## Calculated band gaps of crystals of space group P6_3/m

We calculated the band gaps of 6 crystals of space group P6_3/m with SCAN in VASP 6.6.1, and the table summarizes the results. We took the structures as relaxed with LDA and did not relax them again. Unlike the other columns, the mean atomic mass follows from the chemical formula and needs no calculation.

```
crystal  mean atomic mass (u)  band gap (eV)
Si3N4                    20.0          5.010
Ge3N4                    39.1          2.812
AgMo3S3                  70.3          0.000
AgRu3S3                  72.5          0.000
Sn3N4                    58.9          0.579
AgW3S3                  107.9          0.000
```

Down the group, the band gap falls steadily: Si3N4 5.010 eV, Ge3N4 2.812 eV, Sn3N4 0.579 eV. The mean atomic mass and the band gap tend to move in opposite directions here: a higher mean atomic mass usually comes with a smaller band gap. Of the crystals in the table, 3 contain sulfur. Their mean band gap is 0.000 eV, while the others average 2.800 eV.